### Point defects in crystals that contain aluminium: distance to the site's neighbours and change in volume per atom

What follows are the calculated distance to the site's neighbours and change in volume per atom of 12 point defects in crystals that contain aluminium. The method was r2SCAN, and the program was the unnamed code.

```
crystal     crystal structure                      defect  mean distance to neighbours (Å)  change in volume (%)
ThAl2Au2               P4/nmm                      25% La                           3.4011                   0.8
TiAl2                I4_1/amd   V-doped, cell of 24 atoms                           2.7948                  -1.1
Al5Mo                    R-3c                      10% Ga                           2.7845                   0.1
AlP               zinc blende                    12.5% Te                           2.6660                   4.5
Al2CuAgTe4              I-42m  Zn-doped, cell of 32 atoms                           2.6518                  -0.3
AlIr                CsCl type                    3.12% Ge                           2.5785                   0.2
AlGaCu2S4               I-42m                      10% Zn                           2.3303                   1.6
V3Al2WC2                 P3m1  Nb-doped, cell of 32 atoms                           2.1317                   1.5
AlGa5N6                    R3                     16.7% O                           2.0074                   3.1
GaAlN2                   P3m1                    16.7% Zn                           1.9880                   0.9
Sc2AlGaO6                  Cm                      25% Mg                           1.9614                  -1.1
AlGa2InO6                  R3  Si-doped, cell of 40 atoms                           1.8523                   0.2
```

At the top of the distance to the site's neighbours scale sits ThAl2Au2 with 25% La, with 3.4011 Å. At the bottom sits Si-doped AlGa2InO6, with 1.8523 Å. Knowing the distance to the site's neighbours of a crystal here says little about its change in volume per atom. By distance to the site's neighbours, AlP with 12.5% Te and Zn-doped Al2CuAgTe4 are close to twins, at 2.6660 Å and 2.6518 Å. By change in volume per atom, they are clearly apart, at 4.5 % and -0.3 %. Among the crystals, 5 contain gallium. Their mean distance to the site's neighbours is 2.0279 Å, compared with 2.7155 Å for the others.